Volume per atom, Debye temperature, elastic constant C44 and formation energy across crystals of four elements

For 12 crystals of four elements, volume per atom, Debye temperature, elastic constant C44 and formation energy were calculated with PET-OMat-S using UPET. The results are tabulated below.

```
crystal     structure  volume per atom (Å³)  elastic Debye temperature (K)  C44 (GPa)  formation energy (eV/atom)
ZrHfNbN3        P-3m1                11.605                            522      170.9                      −1.537
Na3CaYS4        P-43m                27.531                            282       14.4                      −1.365
Zr2HfW3N6         P-6                11.905                            514      155.2                      −1.066
TiSi4GeN8         I-4                10.576                            818      152.3                      −0.903
Ta4Cr3WN8       P-6m2                 9.990                            563      124.2                      −0.763
Li2MgMnPd4       R-3m                14.563                            296       29.9                      −0.497
Si4GePbN8         I-4                11.232                            672      143.1                      −0.479
LaZn2AlAs      P4/nmm                20.742                            237       27.5                      −0.466
Cd3SnTe2S2     P4/mmm                26.188                            212       17.4                      −0.317
VMn4Cr2W         R-3m                11.930                            470      102.7                      −0.011
Ta2Nb2WGe5       R-3m                18.108                            231       93.5                       0.171
In2BSb2As        P3m1                27.814                            217       19.9                       0.197
```

The Debye temperature and the volume per atom largely run against each other: a higher Debye temperature usually comes with a smaller volume per atom. An exception: the Debye temperature of Na3CaYS4 is higher than that of Ta2Nb2WGe5 (282 K against 231 K), whereas its volume per atom is larger (27.531 Å³ against 18.108 Å³).